**Outward shift of the neighbours and gap between filled and empty levels of point defects in crystals that contain sulfur**

Listed here are 8 point defects in crystals that contain sulfur together with their outward shift of the neighbours and gap between filled and empty levels, each obtained from a PBEsol calculation in GPAW.

| crystal | crystal structure | defect | mean outward shift of neighbours (Å) | gap between filled and empty levels (eV) |
|---|---|---|---|---|
| Zn3BeSeS3 | R3m | Se vacancy, cell of 31 atoms | -0.260 | 1.419 |
| LiGaS2 | Pna2_1 | S vacancy (site 1 of 2), cell of 31 atoms | -0.138 | 2.461 |
| Zn3Se2S | P3m1 | S-on-Se antisite (site 1 of 2), cell of 24 atoms | -0.081 | 1.359 |
| PdSeS | P2_12_12_1 | Se-on-S antisite, cell of 24 atoms | 0.043 | 0.000 |
| AlCuS2 | I-42d | S vacancy, cell of 31 atoms | 0.063 | 1.827 |
| NaS | P6_3/mmc | S-on-Na antisite (site 2 of 2), cell of 32 atoms | 0.070 | 0.000 |
| K3Na3B2S6 | P-1 | Na vacancy (8-fold site), cell of 27 atoms | 0.088 | 0.000 |
| Na6LiAgS4 | C2/m | Na vacancy (4-fold site), cell of 23 atoms | 0.276 | 0.000 |

In general, the outward shift of the neighbours tends to be smaller where the gap between filled and empty levels is larger, though not in every case. The S vacancy in AlCuS2 goes against this trend. Its gap between filled and empty levels is larger than that of the S-on-Se antisite in Zn3Se2S, 1.827 eV against 1.359 eV. Yet its outward shift of the neighbours is larger, 0.063 Å against -0.081 Å. For the 3 crystals in the table that contain sodium, the mean gap between filled and empty levels comes to 0.000 eV. The remaining crystals have a mean of 1.413 eV.